The table holds density and volume per atom for 10 crystals of two elements. The values come from PBE calculations run in VASP. The mean atomic mass column follows directly from each formula. PBE usually gives volumes slightly larger than measured, and so densities slightly too low.

```
crystal,structure,density (g/cm³),mean atomic mass (u),volume per atom (Å³)
AlCu2,P4/mmm,4.43,51.4,19.23
Ga3S2,R-3m,4.61,54.7,19.70
RbH2,P1,2.29,29.2,21.17
LiIn4,P-3m1,6.11,93.2,25.33
MnF2,P4mm,3.75,31.0,13.72
CuSn2,P-3m1,7.31,100.3,22.78
SnBr3,P4/mmm,4.58,89.6,32.45
LiSe2,fluorite,4.61,55.0,19.82
Si8N,P4/mmm,2.86,26.5,15.40
Si2S,P6_3/mmc,3.00,29.4,16.29
```

The largest volume per atom in the table belongs to SnBr3 (32.45 Å³), the smallest to MnF2 (13.72 Å³). The tendency is clear but not strict: a higher mean atomic mass usually means a larger volume per atom. AlCu2 and RbH2 do not fit. The mean atomic mass is higher for AlCu2 (51.4 u against 29.2 u), while the volume per atom of AlCu2 is smaller (19.23 Å³ against 21.17 Å³).